Below are 16 crystals that contain zirconium with their formation energy, mean nearest-neighbour distance and density of states near the Fermi level, each calculated in VASP 6.6.1 using optB86b-vdW.

| crystal | structure | formation energy (eV/atom) | mean nearest-neighbour distance (Å) | DOS within 0.2 eV of the Fermi level (states/eV per atom) |
|---|---|---|---|---|
| ZrW2N3 | I4/mmm | -0.6153 | 2.1457 | 0.527 |
| Zr2Ge2SnC | P3m1 | 0.1395 | 2.4470 | 0.576 |
| ZrTaC2 | P4/mmm | -0.8470 | 2.2772 | 0.287 |
| Zr2HfN3 | I4/mmm | -1.9913 | 2.2521 | 0.312 |
| ZrTi2N3 | I4/mmm | -1.9091 | 2.0999 | 0.393 |
| ZrAl3 | I4/mmm | -0.5040 | 2.8321 | 0.269 |
| ZrTa | P-3m1 | 0.2450 | 2.9689 | 1.547 |
| ZrTe | rock salt | -0.5257 | 2.9224 | 1.031 |
| ZrHf2C3 | I4/mmm | -1.0463 | 2.3134 | 0.137 |
| Zr5C2N3 | P-6m2 | -1.0713 | 2.3271 | 0.527 |
| ZrGe | rock salt | -0.7911 | 2.7312 | 0.254 |
| ZrTiSi2 | P2/m | -0.5625 | 2.6293 | 0.516 |
| YZrN2 | R-3m | -2.0144 | 2.3264 | 0.240 |
| Zr3HfSi2Ge2 | Pm | -0.8476 | 2.6519 | 0.227 |
| ZrTaW | Imma | -0.0674 | 2.8586 | 1.112 |
| Zr3C2N | I4/mmm | -1.3612 | 2.3204 | 0.229 |

Of all entries, ZrTi2N3 shows the smallest mean nearest-neighbour distance, 2.0999 Å, and ZrTa the largest mean nearest-neighbour distance, 2.9689 Å. Sorting by mean nearest-neighbour distance roughly sorts by formation energy too: the larger the mean nearest-neighbour distance, the higher the formation energy, on the whole. Not every pair follows the rule. The mean nearest-neighbour distance of Zr5C2N3 is larger than that of ZrW2N3, 2.3271 Å against 2.1457 Å, yet its formation energy, -1.0713 eV/atom, is lower than that of ZrW2N3, -0.6153 eV/atom. Another case: ZrTe shows a larger mean nearest-neighbour distance than Zr2Ge2SnC does (2.9224 Å and 2.4470 Å), and still its formation energy, at -0.5257 eV/atom, is lower than the 0.1395 eV/atom of Zr2Ge2SnC. Compare ZrHf2C3 and YZrN2. Their mean nearest-neighbour distances nearly match at 2.3134 Å and 2.3264 Å, while their formation energies stand clearly apart at -1.0463 eV/atom and -2.0144 eV/atom.